Crystals of three elements: density and volume per atom

The table below lists the density and volume per atom of 8 crystals of three elements, calculated with PBE in GPAW 26.7.0. The mean atomic mass is derived from the formula alone and does not come from the calculations.

```
crystal           density (g/cm³)  volume per atom (Å³)  mean atomic mass (u)
YAuTe2 (R3m)                  6.1                36.946                135.27
ZnGa2Te4 (Ama2)               5.4                31.566                102.18
ZrCuSn2 (P4/nmm)              8.0                20.351                 98.05
WSiGe (Amm2)                 10.8                14.562                 94.85
La3NbO7 (Cmcm)                6.2                15.205                 56.51
Zr3TiO8 (Amm2)                5.6                11.172                 37.46
Ti2VSi6 (Fmmm)                4.2                13.889                 35.02
ZnSiN2 (P-6m2)                4.9                10.341                 30.37
```

The largest volume per atom in the table belongs to YAuTe2, at 36.946 Å³. The smallest belongs to ZnSiN2, at 10.341 Å³. Crystals with a higher mean atomic mass tend to have a larger volume per atom as well.

Comparing WSiGe with La3NbO7 gives a counterexample. The mean atomic mass is higher for WSiGe (94.85 u against 56.51 u), while the volume per atom is smaller (14.562 Å³ against 15.205 Å³). The mean volume per atom is 12.931 Å³ among the 3 crystals that contain silicon and 23.048 Å³ among those that do not.